Table: minimum direct gap, density and mean nearest-neighbour distance of crystals that contain magnesium

Below are 8 crystals that contain magnesium. Their minimum direct gap, density and mean nearest-neighbour distance come from calculations with rSCAN, run in VASP.

| crystal | structure | minimum direct gap (eV) | density (g/cm³) | mean nearest-neighbour distance (Å) |
|---|---|---|---|---|
| MgCd2Te2S | I-4m2 | 1.558 | 4.762 | 2.686 |
| MgF2 | fluorite | 8.077 | 3.533 | 2.119 |
| MgTe | wurtzite | 3.067 | 3.735 | 2.798 |
| BaCaMg4Sb4 | P2/m | 1.156 | 4.128 | 2.964 |
| MgSiP2 | I-42d | 1.608 | 2.291 | 2.321 |
| BaCaMg4Bi4 | P2/m | 0.838 | 5.704 | 3.026 |
| MgBe2P2 | P-3m1 | 3.115 | 2.444 | 2.295 |
| MgSiN2 | R3m | 2.149 | 3.107 | 1.776 |

On the whole, a higher density goes with a larger mean nearest-neighbour distance in this table. A few crystals may not follow this. MgF2 and MgSiP2 go against this tendency. MgF2 has the higher density of the two (3.533 g/cm³ and 2.291 g/cm³), but its mean nearest-neighbour distance of 2.119 Å is smaller than that of MgSiP2, which is 2.321 Å. The highest density in this set belongs to BaCaMg4Bi4, and the lowest density belongs to MgSiP2. Their values are 5.704 g/cm³ and 2.291 g/cm³.

We should keep one limit in mind. These calculations cannot tell us whether every crystal here can actually be made, and some exist only on paper.